Below are 11 crystals that contain phosphorus. Their density of states near the Fermi level and mean nearest-neighbour distance come from calculations with PBE in VASP.

```
crystal              DOS within 0.2 eV of the Fermi level (states/eV per atom)  mean nearest-neighbour distance (Å)
CdNiPCl (I-4m2)                                                          0.657                                 2.48
TaRuP2 (Pmm2)                                                            0.503                                 2.46
Y2PTe2Se (P-3m1)                                                         1.182                                 2.88
Ga2SbP (R3m)                                                             0.048                                 2.47
CaNi2P2 (I4/mmm)                                                         0.449                                 2.43
GaPt5P (P4/mmm)                                                          0.161                                 2.55
Ta2NbMoP4 (Pm)                                                           0.325                                 2.48
CaFe2P2 (I4/mmm)                                                         0.412                                 2.37
CuRhP (P-62m)                                                            0.681                                 2.34
Cu3AsP (Cmme)                                                            0.539                                 2.34
In2Au2SbAs2P (Pmm2)                                                      0.406                                 2.52
```

Y2PTe2Se has the highest density of states near the Fermi level in the table, at 1.182 states/eV per atom. Ga2SbP has the lowest density of states near the Fermi level, at 0.048 states/eV per atom. We see no clear link between the mean nearest-neighbour distance and the density of states near the Fermi level here. For mean nearest-neighbour distance, CdNiPCl and Ga2SbP are almost equal (2.48 Å and 2.47 Å). For density of states near the Fermi level, they are clearly apart (0.657 states/eV per atom and 0.048 states/eV per atom).